This section reports calculated effective electron mass and formation energy for 15 crystals of space group Cc. All values come from r2SCAN calculations carried out in VASP.

| crystal | electron mass (mₑ) | formation energy (eV/atom) |
|---|---|---|
| Li2SnTe3 | 0.6 | −0.701 |
| SiGeN2O | 0.4 | −1.282 |
| Na4SnO3 | 1.4 | −1.576 |
| AlInS3 | 0.3 | −0.988 |
| Sb2TeSeS | 0.3 | −0.176 |
| GaIn2AsP2 | 0.1 | −0.404 |
| HfGeN2O | 0.6 | −1.477 |
| SiO2 | 0.6 | −3.050 |
| Mg2SiGeO6 | 0.5 | −2.728 |
| In3AsP2 | 0.1 | −0.376 |
| YNbCd2O6 | 0.7 | −2.455 |
| LiPSe2 | 0.4 | −0.600 |
| Na4GeO3 | 1.6 | −1.622 |
| AlGa2As3 | 0.2 | −0.504 |
| Na4PbO3 | 1.5 | −1.445 |

There is a general tendency for the formation energy to be lower where the effective electron mass is larger, although the pattern is not strict. One departure from the trend involves Na4PbO3 and Mg2SiGeO6. The effective electron mass is 1.5 mₑ for Na4PbO3 and 0.5 mₑ for Mg2SiGeO6, whereas the formation energy is −1.445 eV/atom and −2.728 eV/atom respectively, so the formation energy of Na4PbO3 is higher despite its larger effective electron mass. The comparison of Na4SnO3 with SiO2 gives a further counter-example. The effective electron mass of Na4SnO3 is larger (1.4 mₑ versus 0.6 mₑ), yet its formation energy is higher, at −1.576 eV/atom as opposed to −3.050 eV/atom. The 8 crystals that contain oxygen have a mean formation energy of −1.954 eV/atom, against −0.536 eV/atom for the rest. Of the crystals listed, Sb2TeSeS has the highest formation energy, at −0.176 eV/atom, and SiO2 the lowest formation energy, at −3.050 eV/atom. Along the series Na4GeO3 −1.622 eV/atom, Na4SnO3 −1.576 eV/atom, Na4PbO3 −1.445 eV/atom, in which a single element is replaced by the one below it in the same group, the formation energy rises at every step.